## Crystals of space group R3m: calculated volume per atom and formation energy

The table lists the volume per atom and formation energy of 17 crystals of space group R3m, as calculated at the PBEsol level with VASP. The column for the mean atomic mass is given by the formula and does not depend on the calculations.

| crystal | volume per atom (Å³) | mean atomic mass (u) | formation energy (eV/atom) |
|---|---|---|---|
| Zn3Cd2O5 | 13.467 | 50.10 | −1.2516 |
| Zn5TeS4 | 20.854 | 58.27 | −0.6817 |
| YAsTeSe | 26.510 | 92.60 | −0.6378 |
| Zn4CdSe5 | 23.500 | 76.88 | −0.6289 |
| Co2NiRu2Si10 | 13.465 | 43.97 | −0.4687 |
| InCdAsS | 26.595 | 83.55 | −0.3892 |
| Zn2Hg2TeSe2S | 26.017 | 106.19 | −0.3521 |
| Ga7P5N2 | 17.498 | 47.92 | −0.2758 |
| AlIn3As2P2 | 25.437 | 72.90 | −0.2438 |
| Ga2In2As3P | 24.729 | 78.10 | −0.2432 |
| In7As3P4 | 26.588 | 82.31 | −0.1925 |
| Ga3SbP4 | 22.182 | 56.85 | −0.1257 |
| BiTe3 | 31.482 | 147.94 | 0.0316 |
| Si5Ge6Sn3 | 24.054 | 66.60 | 0.0876 |
| Zn5AlAgSn | 17.342 | 72.56 | 0.0914 |
| YGa3B3 | 16.784 | 47.21 | 0.1931 |
| AlBBiAs | 21.820 | 80.42 | 0.2043 |

Of all entries, AlBBiAs has the highest formation energy and Zn3Cd2O5 the lowest, with 0.2043 eV/atom and −1.2516 eV/atom respectively. The formation energy and the mean atomic mass appear to be unrelated within this set. The mean formation energy is −0.7566 eV/atom for the 3 crystals that contain cadmium and −0.1867 eV/atom for those that do not.